This table collects calculated defect formation energy, density of states near the Fermi level and maximum shift of a host atom for 6 point defects in crystals that contain nickel, obtained with PBE in the unnamed code.

| crystal | crystal structure | defect | defect formation energy (eV) | DOS within 0.4 eV of the Fermi level (states/eV per atom) | max. shift of a host atom (Å) |
|---|---|---|---|---|---|
| Ni2B | I4/mcm | N interstitial, cell of 25 atoms | 2.06 | 0.544 | 0.357 |
| Al2CoNi | P4/mmm | H interstitial, cell of 33 atoms | 0.74 | 0.477 | 0.108 |
| Al4NiCu2 | R3m | Ni-on-Al antisite (site 2 of 4), cell of 28 atoms | -0.80 | 0.482 | 0.105 |
| CoNi2B3 | Amm2 | B vacancy (site 1 of 4), cell of 35 atoms | 0.70 | 0.456 | 0.097 |
| NiMoP2 | P6_3/mmc | P-on-Mo antisite, cell of 32 atoms | 3.59 | 0.385 | 0.097 |
| Al5NiPt2Ru2 | P4mm | Ru vacancy (next to 8 Al, 1 Pt and 5 Ru), cell of 39 atoms | 1.50 | 0.384 | 0.068 |

- Most crystals with a higher density of states near the Fermi level also show a larger maximum shift of a host atom.
- The tendency does not hold for the Ni-on-Al antisite in Al4NiCu2 and the H interstitial in Al2CoNi. Although the Ni-on-Al antisite in Al4NiCu2 has a higher density of states near the Fermi level, 0.482 states/eV per atom against 0.477 states/eV per atom, its maximum shift of a host atom of 0.105 Å is smaller than the 0.108 Å of the H interstitial in Al2CoNi.
- The mean maximum shift of a host atom is 0.094 Å for the 3 crystals that contain aluminium and 0.184 Å for the others.
- The N interstitial in Ni2B has the largest maximum shift of a host atom in the set, 0.357 Å, while the Ru vacancy in Al5NiPt2Ru2 has the smallest maximum shift of a host atom, 0.068 Å.

The defects considered here are neutral. Defect energies are given for exchange of atoms with the pure elements.